Here we list longitudinal speed of sound, maximum zone-centre phonon frequency without LO shift and estimated Vickers hardness for 9 crystals of space group Cm. The calculations used MACE-MPA-0+D3(BJ) and were run in MACE 0.3.16.

| crystal | longitudinal speed of sound (km/s) | max. phonon at Γ, no LO shift (cm⁻¹) | estimated Vickers hardness (GPa) |
|---|---|---|---|
| Ga2InSb2As | 3.8 | 233.69 | 3 |
| In6SbAs2P3 | 4.2 | 323.21 | 3 |
| Ga5InAs5P | 4.8 | 342.47 | 5 |
| Al3Ga3SbAs5 | 5.1 | 363.89 | 5 |
| AlIn7N8 | 5.6 | 614.30 | 9 |
| Al5GaAs4P2 | 6.3 | 410.84 | 6 |
| Al6SbAs2P3 | 6.6 | 433.87 | 6 |
| Al4Ga4PN7 | 7.5 | 742.04 | 12 |
| Al8AsP7 | 7.8 | 432.66 | 6 |

- As a rule of thumb, a higher estimated Vickers hardness comes with a higher maximum zone-centre phonon frequency without LO shift in this table. Some crystals do not follow it.
- The highest maximum zone-centre phonon frequency without LO shift belongs to Al4Ga4PN7 (742.04 cm⁻¹). The lowest maximum zone-centre phonon frequency without LO shift belongs to Ga2InSb2As (233.69 cm⁻¹).
- Mean maximum zone-centre phonon frequency without LO shift: 499.60 cm⁻¹ for the 6 crystals that contain aluminium, 299.79 cm⁻¹ for the others.